**Calculated gap between filled and empty levels and maximum atomic spin moment of point defects in crystals that contain niobium**

Each row of the table is one of 10 point defects in crystals that contain niobium, and the columns give its gap between filled and empty levels and maximum atomic spin moment. The numbers were calculated in VASP with r2SCAN. The crystal structures were relaxed beforehand with a different method, PBE.

```
crystal	crystal structure	defect	gap between filled and empty levels (eV)	max. spin moment of an atom (μB)
LiNbMnO4	P4_322	Mn vacancy, cell of 27 atoms	0.38	4.44
YNbO4	P2_1	Y interstitial, cell of 25 atoms	0.14	0.58
TaNbO5	P2/m	N-doped, cell of 28 atoms	1.46	0.54
Y2TaNbO8	C2	Zr-doped, cell of 24 atoms	0.00	0.38
Li2TaNbO6	Amm2	Li vacancy, cell of 29 atoms	0.00	0.21
Li2NbBiO6	R3	Li vacancy (3-fold site), cell of 39 atoms	0.00	0.19
NaLiNb2O6	R3	25% Ti	0.00	0.17
LaNbO4	I4_1/a	Ba-doped, cell of 24 atoms	0.00	0.09
KNbO3	R3m	Ti-doped, cell of 35 atoms	0.00	0.09
K2TaNbO6	P4/mmm	K vacancy, cell of 29 atoms	0.00	0.07
```

Across the table, a larger maximum atomic spin moment tends to go with a larger gap between filled and empty levels. The Mn vacancy in LiNbMnO4 and N-doped TaNbO5 are an example where the tendency fails: the maximum atomic spin moment of the Mn vacancy in LiNbMnO4 is larger (4.44 μB against 0.54 μB), and still its gap between filled and empty levels, 0.38 eV, is smaller than the 1.46 eV found for N-doped TaNbO5. The Mn vacancy in LiNbMnO4 has the largest maximum atomic spin moment in the table, at 4.44 μB. The smallest maximum atomic spin moment belongs to the K vacancy in K2TaNbO6, at 0.07 μB.